### Calculated transverse speed of sound, Young's modulus, formation energy and elastic constant C12 for crystals that contain gallium

Below are 13 crystals that contain gallium with their transverse speed of sound, Young's modulus, formation energy and elastic constant C12, each calculated with SevenNet-0 using SevenNet 0.13.0.

```
crystal     structure  transverse speed of sound (km/s)  Young's modulus (GPa)  formation energy (eV/atom)  C12 (GPa)
Mg2Ti3GaO8       R-3m                             3.569                  142.6                       -2.69     116.40
GaAlN2           P3m1                             4.576                  249.0                       -0.99     144.75
MgGa2Se4          I-4                             2.004                   44.5                       -0.80      24.01
Hf2GaC       P6_3/mmc                             2.150                  133.2                       -0.79      77.93
Zr2GaC       P6_3/mmc                             2.583                  113.0                       -0.76      81.14
Al2Ga3InN6       P3m1                             3.980                  217.9                       -0.68     127.16
AlGa2P3         I-4m2                             2.880                   75.9                       -0.50      47.46
Al2GaAs3         P3m1                             2.780                   81.6                       -0.45      44.40
GaIr        CsCl type                             1.111                   54.2                       -0.41     195.42
GaFeCo2       Heusler                             2.542                  150.9                       -0.25     152.97
Nb6GaPb          Pm-3                             2.261                  131.6                       -0.04     129.98
GaIn5As2N4       P31m                             1.954                   64.5                        0.12      66.91
GaIn3H12         R-3m                             2.266                   36.1                        0.22      10.49
```

Transverse speed of sound and Young's modulus mostly rise together here. One exception: AlGa2P3 has a higher transverse speed of sound than Hf2GaC (2.880 km/s against 2.150 km/s), while its Young's modulus is lower (75.9 GPa against 133.2 GPa). Averaged over the 4 crystals that contain aluminium, the transverse speed of sound is 3.554 km/s. The remaining crystals average 2.271 km/s. Nb6GaPb and GaIn3H12 have nearly the same transverse speed of sound (2.261 km/s and 2.266 km/s) but clearly different Young's modulus: 131.6 GPa against 36.1 GPa. The transverse speed of sound is highest for GaAlN2 (4.576 km/s) and lowest for GaIr (1.111 km/s).